Calculated elastic constant C11, elastic constant C13 and mean nearest-neighbour distance of crystals of space group P3m1

Here we look at 14 crystals of space group P3m1. Their elastic constant C11, elastic constant C13 and mean nearest-neighbour distance were calculated in UPET with PET-MAD-S 1.6, and the table below shows the results.

```
crystal        C11 (GPa)  C13 (GPa)  mean nearest-neighbour distance (Å)
W2MoN3             322.3     254.82                                1.973
HfNbW4C6           463.9     211.62                                2.185
ZrZnN2             371.8      97.53                                2.031
YGa5N6             287.0      93.60                                1.970
Cd2SiGeN4          190.2      87.71                                1.877
InCu2Pd2SnBi2      108.7      67.94                                2.674
CdCu3S4            101.7      61.74                                2.281
ScAlIn4As6          91.5      38.13                                2.591
MgCd2AsP            97.3      34.88                                2.694
AlGaIn4P6          118.0      34.50                                2.457
Si3Sn              127.0      32.86                                2.422
Al4SbAs3           112.8      30.57                                2.490
AlGaIn4As6          99.7      30.28                                2.546
Na4PI2N             21.5      11.42                                2.649
```

Of all the crystals here, MgCd2AsP has the largest mean nearest-neighbour distance (2.694 Å), while Cd2SiGeN4 has the smallest (1.877 Å). If you plot the mean nearest-neighbour distance against the elastic constant C11, most points follow a falling trend, so a higher elastic constant C11 usually means a smaller mean nearest-neighbour distance. Not every pair follows the trend. Compare HfNbW4C6 and Cd2SiGeN4: the elastic constant C11 is 463.9 GPa for HfNbW4C6 and 190.2 GPa for Cd2SiGeN4, while the mean nearest-neighbour distance is 2.185 Å and 1.877 Å, so here the mean nearest-neighbour distance is larger for the crystal whose elastic constant C11 is higher.